# Band gap, mean nearest-neighbour distance and energy above the bulk of sheets that contain sulfur

VASP 6.6.1 was used with PBE+D3(BJ) for all entries. The table holds band gap, mean nearest-neighbour distance and energy above the bulk. It covers 10 sheets that contain sulfur.

```
crystal	form	band gap (eV)	mean nearest-neighbour distance (Å)	energy above the bulk (J/m²)
HfPtS4	2 layers	0.998	2.4259	0.3
NbSn3S8	single layer	0.000	2.5290	0.4
NiPSeS2	single layer	0.000	2.1569	0.4
ZrTiSn2S8	2 layers	0.790	2.4726	0.4
VSn2Se3S3	single layer	0.000	2.4955	0.4
PtSn2Se5S	2 layers	1.148	2.5141	0.4
ZrHfS4	single layer	1.093	2.5441	0.4
CdSnS2	3 layers	0.000	2.5493	0.4
ZnSiCS	3 layers	0.000	1.9547	0.5
Pt4SeS7	single layer	1.695	2.3980	0.6
```

In this set, the band gap does not follow the energy above the bulk in any clear way.